The following table gives the volume per atom and net spin moment per atom of 13 crystals that contain manganese, as calculated with PBE in VASP 6.6.1. The mean atomic mass required no calculation of the crystal and was obtained from the formula alone.

| crystal | volume per atom (Å³) | mean atomic mass (u) | net moment per atom (μB) |
|---|---|---|---|
| Li2Mn3B2 (Pbam) | 10.1 | 28.62 | 0.862 |
| Ca3MnAl9Si5 (P-62m) | 18.2 | 31.02 | 0.000 |
| V5Mn2B7 (Cmmm) | 9.9 | 31.45 | 0.000 |
| Mn2MoP12 (C2/c) | 14.6 | 38.50 | 0.000 |
| Mg2MnNi (P6_3cm) | 16.3 | 40.56 | 0.951 |
| MnNiSi (Pnma) | 11.9 | 47.24 | 0.920 |
| Mn3Fe3C (Fd-3m) | 10.8 | 49.19 | 1.713 |
| SrV12Mn16 (I-42m) | 13.0 | 54.41 | 0.000 |
| La2Mn5B2 (R-3m) | 14.5 | 63.79 | 1.149 |
| NbMn4Ni4As4 (I4/m) | 13.8 | 65.16 | 0.988 |
| Mn3IrGe (P2_12_12_1) | 14.1 | 85.93 | 0.000 |
| ZrMnOsW (I-4m2) | 15.7 | 130.06 | 0.000 |
| Hf9Mn4P (P6_3/mmc) | 18.1 | 132.65 | 0.194 |

The volume per atom was almost equal for Mn2MoP12 (14.6 Å³) and La2Mn5B2 (14.5 Å³), whereas the net spin moment per atom was 0.000 μB for the former and 1.149 μB for the latter. Ordering the crystals by volume per atom did not bring their net spin moment per atom into any evident pattern. The 3 crystals that contain nickel had a mean net spin moment per atom of 0.953 μB, against 0.392 μB for the others.